**Sulfur-doped crystals: maximum gap near the Fermi level and change in volume per atom**

For 6 sulfur-doped crystals, the table gives the maximum gap near the Fermi level and change in volume per atom. The calculations used LDA as implemented in the unnamed code.

| crystal | crystal structure | defect | max. gap near the Fermi level (eV) | change in volume (%) |
|---|---|---|---|---|
| H4NF | P6_3mc | S-doped, cell of 36 atoms | 4.69 | 11.44 |
| Cs2HgF4 | I4/mmm | S-doped, −1.5% biaxial strain in the (001) plane, cell of 35 atoms | 1.84 | 1.63 |
| Ga2BP3 | Cc | S-doped, cell of 36 atoms | 0.91 | -0.15 |
| Al2AsP | P3m1 | S-doped, cell of 48 atoms | 0.89 | -0.34 |
| Ga2AsP | R3m | S-doped, cell of 32 atoms | 0.62 | 0.43 |
| ZnCdSe2 | P3m1 | S-doped, cell of 36 atoms | 0.61 | -0.79 |

At 4.69 eV, the maximum gap near the Fermi level of S-doped H4NF is the largest in the set. The maximum gap near the Fermi level of S-doped ZnCdSe2 is the smallest, at 0.61 eV. Where the maximum gap near the Fermi level is larger, the change in volume per atom is usually larger too.

S-doped Ga2BP3 and S-doped Ga2AsP go against this tendency. The maximum gap near the Fermi level of S-doped Ga2BP3 is larger (0.91 eV against 0.62 eV), yet its change in volume per atom is smaller (-0.15 % against 0.43 %). The mean maximum gap near the Fermi level is 0.81 eV over the 3 crystals that contain phosphorus and 2.38 eV over the remaining ones.